Point defects in crystals that contain rhenium: distance to the site's neighbours and change in volume per atom

In Quantum ESPRESSO, with PBE, the distance to the site's neighbours and change in volume per atom were calculated for 8 point defects in crystals that contain rhenium, and the table reports the results.

```
crystal,crystal structure,defect,mean distance to neighbours (Å),change in volume (%)
Re2MoO9,Cmmm,"Br-doped, cell of 24 atoms",2.269,5.99
BaReO3,cubic perovskite,"P-doped, cell of 40 atoms",2.136,2.87
ReO3,P6_322,"25% Nb, +1.5% biaxial strain in the (0001) plane",1.985,1.66
Ba2MgReO6,Fm-3m,16.7% N,2.070,1.35
Ru3Re,P6_3/mmc,"Cd-doped, cell of 24 atoms",2.772,1.27
Li2IrReO6,R-3,12.5% Zn,1.919,1.06
ReWO6,P4/mmm,"Nb-doped, cell of 32 atoms",1.962,0.95
Sr2CoReO6,I4/m,10% Y,2.735,-0.46
```

Among these crystals, Cd-doped Ru3Re has the largest distance to the site's neighbours, at 2.772 Å, while Li2IrReO6 with 12.5% Zn has the smallest, at 1.919 Å. For these crystals, knowing the distance to the site's neighbours says little about the change in volume per atom.